## Table of mean nearest-neighbour distance, transverse speed of sound, elastic constant C44 and elastic constant C12 for crystals that contain oxygen

For 9 crystals that contain oxygen, the mean nearest-neighbour distance, transverse speed of sound, elastic constant C44 and elastic constant C12 were calculated with PBE using VASP, and the results are given in the following table.

```
crystal       structure  mean nearest-neighbour distance (Å)  transverse speed of sound (km/s)  C44 (GPa)  C12 (GPa)
Mg2SiGeO6            R3                                1.867                             4.959         85      134.5
LiLaTi2O6        P4/mmm                                2.091                             4.230         68       87.0
LaO           rock salt                                2.580                             2.951         52       65.4
Sc2AlBiO6           R-3                                2.024                             3.551         50      118.7
ZrHfPb2O6           R3m                                2.126                             2.544         45       95.4
ZnO              P6_3mc                                2.004                             2.760         36      110.2
ScGaAu2O4         P-3m1                                2.073                             2.295         25       78.7
Na2O       antifluorite                                2.422                             3.594         24       16.8
TiO2             P6_222                                1.822                             2.547         10       59.2
```

The elastic constant C44 and the elastic constant C12 generally rose together: a higher elastic constant C44 mostly went with a higher elastic constant C12. One exception was LaO, whose elastic constant C44 of 52 GPa was higher than the 36 GPa of ZnO, while its elastic constant C12, 65.4 GPa, was lower than that of ZnO, 110.2 GPa. The tendency was likewise broken by LiLaTi2O6 relative to Sc2AlBiO6. With 68 GPa, the elastic constant C44 of LiLaTi2O6 was higher than the 50 GPa of Sc2AlBiO6, whereas the elastic constant C12 of LiLaTi2O6 was lower, at 87.0 GPa compared with 118.7 GPa.